Unnamed-code calculations at the r2SCAN level gave the effective electron mass, electronic permittivity and lattice parameter a of 12 crystals of space group I-4 that contain sulfur shown in the table.

| crystal | electron mass (mₑ) | electronic relative permittivity | a (Å) |
|---|---|---|---|
| AlGaAg2S4 | 0.216 | 5.7 | 5.74 |
| CuAg2PS4 | 0.228 | 7.4 | 5.64 |
| AlAg2BS4 | 0.251 | 6.1 | 5.59 |
| LiCdAgSiS4 | 0.276 | 5.1 | 5.51 |
| Al4SeC2S | 0.317 | 6.3 | 5.10 |
| Na2AlGaS4 | 0.319 | 4.0 | 6.31 |
| NaGaSnS4 | 0.416 | 4.5 | 6.31 |
| LiGaSnS4 | 0.417 | 4.9 | 5.68 |
| AlGaS5 | 0.682 | 7.4 | 6.94 |
| BaCaW2S8 | 1.047 | 5.6 | 6.36 |
| Li2CuPS4 | 1.259 | 5.2 | 5.51 |
| ScAlCuAgS4 | 1.622 | 6.4 | 5.60 |

The effective electron mass is largest for ScAlCuAgS4 (1.622 mₑ) and smallest for AlGaAg2S4 (0.216 mₑ). Comparing the effective electron mass with the lattice parameter a for these crystals gives no clear relation. The 3 crystals that contain copper have a mean effective electron mass of 1.036 mₑ. For the others, the mean is 0.438 mₑ. Al4SeC2S and Na2AlGaS4 differ little in effective electron mass (0.317 mₑ against 0.319 mₑ) but clearly in lattice parameter a (5.10 Å against 6.31 Å).